Comparing outward shift of the neighbours and defect formation energy across oxygen vacancies

The table lists the outward shift of the neighbours and defect formation energy of 13 oxygen vacancies. All values were calculated with PBEsol in VASP 6.6.1.

```
crystal    crystal structure                                                                              defect  mean outward shift of neighbours (Å)  defect formation energy (eV)
BaCoO3              P6_3/mmc                                                         O vacancy, cell of 29 atoms                                 0.041                         2.338
CdO              zinc blende                                                         O vacancy, cell of 31 atoms                                -0.255                         2.357
BaTaSbO6                P312                                                         O vacancy, cell of 26 atoms                                 0.104                         3.485
SnSiO4                  Cmmm  O vacancy (3-fold site), +0.8% biaxial strain in the (001) plane, cell of 23 atoms                                -0.104                         3.758
Mg4ZnCdO6               P2/m                                           O vacancy (site 2 of 4), cell of 23 atoms                                -0.036                         4.292
GeSnO4                Pmn2_1                                 O vacancy (next to 2 Ge and 1 Sn), cell of 23 atoms                                -0.123                         4.295
MgV2O6                  C2/m                                           O vacancy (3-fold site), cell of 26 atoms                                 0.145                         4.528
ZrHfTi2O8                 Pm                                           O vacancy (site 1 of 8), cell of 23 atoms                                 0.007                         5.030
Mg2ZnO3                P-3m1                                 O vacancy (next to 3 Mg and 3 Zn), cell of 23 atoms                                -0.041                         5.321
Si3GeO8                 Cmmm                                           O vacancy (site 2 of 3), cell of 23 atoms                                -0.066                         5.396
Sr2TaGaO6               I4/m                                           O vacancy (4-fold site), cell of 29 atoms                                -0.241                         5.468
Hf3TiO8                I-42m                                           O vacancy (3-fold site), cell of 23 atoms                                -0.020                         6.072
Sr2TiNbO6             P4/mmm                                          O vacancy (next to 2 Nb), cell of 29 atoms                                -0.086                         6.349
```

Of all the crystals, the O vacancy in MgV2O6 has the largest outward shift of the neighbours (0.145 Å). The O vacancy in CdO has the smallest outward shift of the neighbours (-0.255 Å). We see no clear link between the outward shift of the neighbours and the defect formation energy here.